### Lattice parameter a and band gap for crystals of the CsCl type

Calculated values of lattice parameter a and band gap for 8 crystals of the CsCl type follow. Method: PBEsol. Program: VASP. Unlike the other columns, the mean atomic mass follows directly from the formula.

```
crystal,a (Å),mean atomic mass (u),band gap (eV)
HfGe,3.3037,125.56,0.00
CsCl,4.0716,84.18,5.14
NiGe,2.9304,65.66,0.00
AlRu,2.9763,64.03,0.00
RbCl,3.8929,60.46,4.94
AlCo,2.8236,42.96,0.00
KCl,3.7430,37.27,4.96
NaCl,3.4482,29.22,3.95
```

Down the group, in the series NaCl 3.95 eV, KCl 4.96 eV, RbCl 4.94 eV, CsCl 5.14 eV, the band gap follows no single direction. In most cases, the lattice parameter a is larger where the band gap is larger. Compare KCl and RbCl: band gap 4.96 eV against 4.94 eV, lattice parameter a 3.7430 Å against 3.8929 Å. Despite the larger band gap, KCl has the smaller lattice parameter a.